The table that follows reports the electron–phonon coupling constant and elastic constant C33 of 11 crystals of space group P-6m2, each calculated with r2SCAN in the unnamed code.

```
crystal   electron–phonon coupling λ  C33 (GPa)
Nb2VCN2                        0.258     825.82
TaNb2CN2                       0.302     813.13
Mo2SiP                         0.316     443.22
InCu2Sb                        0.319     163.52
W2SiC                          0.328     608.86
Mo2SbAs                        0.337     355.11
NbW2C3                         0.392     892.28
TaW2C3                         0.435     912.82
TiGa2Ag                        0.558     209.21
VW2N3                          0.845     795.44
VWC2                           1.084     844.48
```

No clear connection between the electron–phonon coupling constant and the elastic constant C33 emerges from these values.